For 10 crystals of two elements, the volumes per atom were calculated with TPSS in VASP 6.6.1. The values are given below. Values of mean atomic mass follow directly from the chemical formula.

```json
[
  {"crystal": "TaN (WC type)", "mean atomic mass (u)": 97.48, "volume per atom (Å³)": 10.89},
  {"crystal": "NiO (zinc blende)", "mean atomic mass (u)": 37.35, "volume per atom (Å³)": 11.20},
  {"crystal": "EuO2 (fluorite)", "mean atomic mass (u)": 61.32, "volume per atom (Å³)": 13.36},
  {"crystal": "BAs (zinc blende)", "mean atomic mass (u)": 42.87, "volume per atom (Å³)": 13.90},
  {"crystal": "MnPt (P4/mmm)", "mean atomic mass (u)": 125.01, "volume per atom (Å³)": 14.76},
  {"crystal": "PtSe2 (CdI2 type)", "mean atomic mass (u)": 117.67, "volume per atom (Å³)": 21.77},
  {"crystal": "GaAs (wurtzite)", "mean atomic mass (u)": 72.32, "volume per atom (Å³)": 23.23},
  {"crystal": "PbS (rock salt)", "mean atomic mass (u)": 119.63, "volume per atom (Å³)": 26.87},
  {"crystal": "AgI (wurtzite)", "mean atomic mass (u)": 117.39, "volume per atom (Å³)": 36.45},
  {"crystal": "BaHg (CsCl type)", "mean atomic mass (u)": 168.96, "volume per atom (Å³)": 36.49}
]
```

Of all entries, the volume per atom is largest for BaHg, at 36.49 Å³, and smallest for TaN, at 10.89 Å³. A larger volume per atom tends to go with a higher mean atomic mass, though not in every case. An exception is BAs: its volume per atom is larger than that of TaN (13.90 Å³ against 10.89 Å³), yet its mean atomic mass is lower (42.87 u against 97.48 u).